# Maximum atomic spin moment, density of states near the Fermi level and work function across a set of films with (111) faces

The following table summarises calculated maximum atomic spin moment, density of states near the Fermi level and work function for 14 films with (111) faces, obtained with PBE in CP2K 2026.2. The crystal structures used here had been relaxed beforehand with PBEsol.

| crystal | crystal structure | film | max. spin moment of an atom (μB) | DOS within 0.2 eV of the Fermi level (states/eV per atom) | work function (eV) |
|---|---|---|---|---|---|
| Ni(111) | fcc | 8.0 Å | 0.677 | 1.6 | 4.975 |
| FeCo3(111) | Cu3Au type | 4.0 Å | 2.756 | 1.3 | 4.053 |
| FeAg(111) | – | 9 Å, Fe at the surface | 3.089 | 1.2 | 3.830 |
| Fe3Ni2Mo3(111) | – | 8 Å, Mo at the surface | 1.776 | 1.2 | 5.287 |
| Fe3Pt(111) | Cu3Au type | 8.5 Å | 2.941 | 1.1 | 4.574 |
| Fe6AuPt(111) | – | 8 Å, Au at the surface | 2.892 | 1.1 | 4.887 |
| Fe3Ge(111) | Cu3Au type | 4.2 Å | 2.450 | 1.0 | 4.605 |
| GaNi3(111) | Cu3Au type | 6.1 Å | 0.353 | 1.0 | 4.876 |
| MnNi3(111) | Cu3Au type | 8.1 Å | 3.869 | 1.0 | 4.814 |
| La2MnGa3Cd3(111) | – | 10 Å, Cd at the surface | 3.549 | 0.9 | 3.806 |
| Fe3Ni2Pt3(111) | – | 8 Å, Pt at the surface | 2.767 | 0.8 | 5.266 |
| La2MnGa6(111) | – | 10 Å, Ga at the surface | 2.954 | 0.6 | 3.849 |
| La2MnAl3Ga3(111) | – | 10 Å, Al at the surface | 2.786 | 0.6 | 3.957 |
| La2MnGa3Ge3(111) | – | 10 Å, Ge at the surface | 3.357 | 0.3 | 3.827 |

In these crystals, a larger maximum atomic spin moment generally goes along with a smaller work function. Comparing MnNi3(111) with La2MnGa6(111) shows a departure from the tendency: MnNi3(111) has the larger maximum atomic spin moment (3.869 μB versus 2.954 μB) but the larger work function (4.814 eV versus 3.849 eV).